For 7 crystals of the Cu3Au type, Poisson's ratio, lattice parameter a and Young's modulus were computed using revPBE in SIESTA 5.4.2, and the results are collected below. The mean atomic mass is not a calculated result. It follows directly from the formula.

| crystal | Poisson's ratio | a (Å) | Young's modulus (GPa) | mean atomic mass (u) |
|---|---|---|---|---|
| InPt3 | 0.349 | 4.0782 | 168.04 | 175 |
| NbIr3 | 0.238 | 3.9331 | 490.09 | 167 |
| CuPt3 | 0.367 | 3.9159 | 161.79 | 162 |
| MnPt3 | 0.320 | 3.9503 | 211.44 | 160 |
| Pd3Pt | 0.371 | 3.9591 | 137.98 | 129 |
| NbRh3 | 0.258 | 3.9108 | 358.97 | 100 |
| FePd3 | 0.320 | 3.9122 | 178.30 | 94 |

At 0.371, the Poisson's ratio of Pd3Pt is the highest in the set, while NbIr3 sits at the bottom with 0.238. In general, the Poisson's ratio falls as the Young's modulus rises, with a few departures.